**Computed values of lattice parameter a, formation energy and density for crystals of space group P6_3mc that contain carbon**

Using MACE-MPA-0 in MACE 0.3.16, the lattice parameter a, formation energy and density were calculated for 20 crystals of space group P6_3mc that contain carbon, and these values make up the table below.

| crystal | a (Å) | formation energy (eV/atom) | density (g/cm³) |
|---|---|---|---|
| ScAlCO | 3.262 | −1.807 | 3.551 |
| TiAlMoC | 3.032 | −0.524 | 5.683 |
| TiAlWC | 3.036 | −0.478 | 8.404 |
| ZrAlWC | 3.154 | −0.393 | 8.761 |
| TaCrAlC | 3.021 | −0.374 | 8.707 |
| NbCrAlC | 3.028 | −0.343 | 5.877 |
| ZrTiMoC | 3.062 | −0.289 | 6.752 |
| SiC | 3.104 | −0.277 | 3.151 |
| HfTiMoC | 3.068 | −0.263 | 9.342 |
| AlTlCO | 3.379 | −0.237 | 7.808 |
| VAlC2 | 3.298 | 0.034 | 3.592 |
| HfSiC2 | 3.342 | 0.060 | 7.113 |
| CuCSN | 3.894 | 0.085 | 2.815 |
| RuWCN | 2.849 | 0.110 | 12.724 |
| CuSeCN | 4.020 | 0.169 | 3.531 |
| VGaC2 | 3.266 | 0.292 | 4.974 |
| MoC | 3.472 | 0.330 | 7.579 |
| SiSnC2 | 3.347 | 0.370 | 5.232 |
| Ge3C | 3.565 | 0.461 | 5.640 |
| SnC | 3.568 | 0.735 | 6.721 |

The two ends of the range of lattice parameter a are CuSeCN, with the largest lattice parameter a of 4.020 Å, and RuWCN, with the smallest lattice parameter a of 2.849 Å. Crystals with a higher formation energy tend to have a larger lattice parameter a as well, although this is a general tendency and not a strict rule.

Not all crystals fit this pattern, as the case of RuWCN and ScAlCO shows: the formation energy of RuWCN is higher (0.110 eV/atom against −1.807 eV/atom), while its lattice parameter a is smaller (2.849 Å against 3.262 Å). The mean lattice parameter a of the other crystals is 3.236 Å, while the 3 that contain nitrogen reach a mean of 3.588 Å.